**Table of band gap and effective electron mass for crystals that contain arsenic**

The table below lists the band gap and effective electron mass of 11 crystals that contain arsenic, all calculated with rSCAN in GPAW. Before these calculations, the structures had already been relaxed with PBE.

| crystal | band gap (eV) | electron mass (mₑ) |
|---|---|---|
| GaCuAsBr (I2_12_12_1) | 0.360 | 0.08 |
| GaAuAsCl (I2_12_12_1) | 0.571 | 0.12 |
| Na5Sr2As3 (I4/mmm) | 0.646 | 0.14 |
| AlGa4InAs6 (C222) | 0.692 | 0.04 |
| GaAgAsCl (I2_12_12_1) | 0.740 | 0.13 |
| AlIn2As2P (Cm) | 0.885 | 0.07 |
| Al2SbAs (P-4m2) | 1.029 | 0.15 |
| Al2SbAs (Pmn2_1) | 1.206 | 0.36 |
| Al3SbAs2 (Imm2) | 1.411 | 0.34 |
| LiGaAsCl (I2_12_12_1) | 1.428 | 0.51 |
| Al2Ga2AsP3 (Fmm2) | 1.775 | 0.37 |

In the band gap column the two ends are Al2Ga2AsP3 and GaCuAsBr: Al2Ga2AsP3 has the largest band gap with 1.775 eV, and GaCuAsBr the smallest band gap with 0.360 eV. There is a tendency in the table: a larger effective electron mass mostly comes with a larger band gap. The tendency does not hold for Na5Sr2As3 and AlIn2As2P. The effective electron mass of Na5Sr2As3 is larger, 0.14 mₑ compared with 0.07 mₑ, but its band gap, 0.646 eV, is smaller than that of AlIn2As2P, 0.885 eV. We see the same kind of deviation for GaCuAsBr relative to AlGa4InAs6. Its effective electron mass is larger (0.08 mₑ, compared with 0.04 mₑ for AlGa4InAs6), and still its band gap is smaller, at 0.360 eV as opposed to 0.692 eV. Of the crystals in the table, 6 contain aluminium. Their mean band gap is 1.166 eV, while the others have a mean of 0.749 eV.